Calculated Debye temperature, longitudinal speed of sound, bulk modulus and shear modulus for crystals of space group R3

The table below holds Debye temperature, longitudinal speed of sound, bulk modulus and shear modulus for 9 crystals of space group R3. All values were calculated with MACE-MPA-0+D3(BJ) using MACE.

```
crystal         elastic Debye temperature (K)  longitudinal speed of sound (km/s)  bulk modulus (GPa)  shear modulus (GPa)
Sc3Al2Ga2InO12                            635                               7.619              176.26                88.34
GdAl2GaO6                                 568                               6.937              184.59                84.24
Hf3Si3N8                                  486                               6.038              168.97                82.94
MgZnGe2O6                                 586                               7.100              171.79                79.17
NaLiTa2O6                                 489                               5.688              124.37                79.07
GdGa3O6                                   450                               5.927              163.68                63.02
MgZn3Si2Sn2O12                            441                               6.141              151.94                46.58
KNaTa2O6                                  351                               4.574               74.15                40.07
Li2TaSbO6                                 375                               4.673               81.78                38.99
```

In most rows a higher bulk modulus goes with a higher longitudinal speed of sound. Counterexample: bulk modulus of GdAl2GaO6 is higher than that of Sc3Al2Ga2InO12 (184.59 GPa, 176.26 GPa), yet the longitudinal speed of sound of GdAl2GaO6 is lower (6.937 km/s, 7.619 km/s).